## Calculated band gap and formation energy of crystals of space group C2/c

The table below lists the band gap and formation energy of 10 crystals of space group C2/c, calculated with PBEsol in GPAW 26.7.0. The chemical formula fixes the mean atomic mass, so this quantity requires no calculation.

```
crystal   band gap (eV)  mean atomic mass (u)  formation energy (eV/atom)
Co2NiSi6            0.0                  38.3                       -0.56
Al2Ga               0.0                  41.2                        0.02
CsLuC2O6            4.3                  42.8                       -2.19
Zr3HfO8             4.1                  48.3                       -3.53
HfTi2CN2            0.0                  52.4                       -1.59
LuNbO4              3.5                  55.3                       -3.22
Zr3HfS8             0.8                  59.1                       -1.51
TiTaNbN3            0.0                  60.6                       -1.42
Zr3HfSe8            0.5                  90.3                       -1.21
Y5Ru2               0.0                  92.4                       -0.30
```

As a rule, though with some exceptions, the formation energy is lower for crystals whose band gap is larger. Compared with HfTi2CN2, Zr3HfSe8 has a larger band gap (0.5 eV versus 0.0 eV) but a higher formation energy (-1.21 eV/atom versus -1.59 eV/atom), contrary to the general pattern.